**Computed density of states near the Fermi level and Fermi velocity of selected crystals that contain ruthenium**

Below are the density of states near the Fermi level and Fermi velocity of 6 crystals that contain ruthenium. They were calculated, not measured. The method was optB86b-vdW, and the program was VASP. The geometries come from a prior relaxation with r2SCAN. Mean atomic masses come from the formulas alone. No calculation was needed for them.

```
crystal	structure	DOS within 0.2 eV of the Fermi level (states/eV per atom)	mean Fermi velocity (×10⁵ m/s)	mean atomic mass (u)
MnRu	Imma	1.07	2.9	78
TiRu	Imma	0.79	3.9	74
TaRu	Imma	0.66	4.1	141
NiPtRu2	Pmmm	1.46	2.9	114
RuW	Imma	1.08	3.2	142
VRu	Imma	0.94	3.5	76
```

NiPtRu2 has the highest density of states near the Fermi level of the table, 1.46 states/eV per atom. TaRu has the lowest, 0.66 states/eV per atom. The table shows a tendency. A higher density of states near the Fermi level usually comes with a lower Fermi velocity. An exception appears with RuW and MnRu. With 1.08 states/eV per atom, RuW has the higher density of states near the Fermi level, while MnRu has 1.07 states/eV per atom. The Fermi velocity of RuW, 3.2 ×10⁵ m/s, is higher than the 2.9 ×10⁵ m/s of MnRu.